## Table of band gap and net spin moment per atom for crystals of space group P-3m1

For this exercise we computed the band gap and net spin moment per atom of 7 crystals of space group P-3m1 with optB88-vdW, using VASP 6.6.1, and collected the results in the following table. All calculations start from structures that were relaxed with PBE in a previous step. Only the mean atomic mass stands apart here, as it is obtained from the formula and not from the calculations.

```
crystal,band gap (eV),net moment per atom (μB),mean atomic mass (u)
Zn2NiO3,0.6,0.00,39.57
Cr2NiO3,0.0,0.00,35.11
Mn2NiO3,0.7,0.00,36.09
Cs2MgTiBr6,0.0,0.20,81.74
Cs2CoNiCl6,0.5,0.50,59.61
Fe3Co4Ni2Si3,0.0,1.08,50.41
MnFeSe2,0.0,1.24,67.18
```

If we split the table into the 3 crystals that contain oxygen and the remaining ones, the mean net spin moment per atom is 0.00 μB for the first group and 0.76 μB for the second. There is a general tendency in the table for the net spin moment per atom to increase as the mean atomic mass increases. Contrary to this tendency, Cs2MgTiBr6 has a higher mean atomic mass than Fe3Co4Ni2Si3 (81.74 u against 50.41 u), while its net spin moment per atom is smaller (0.20 μB against 1.08 μB).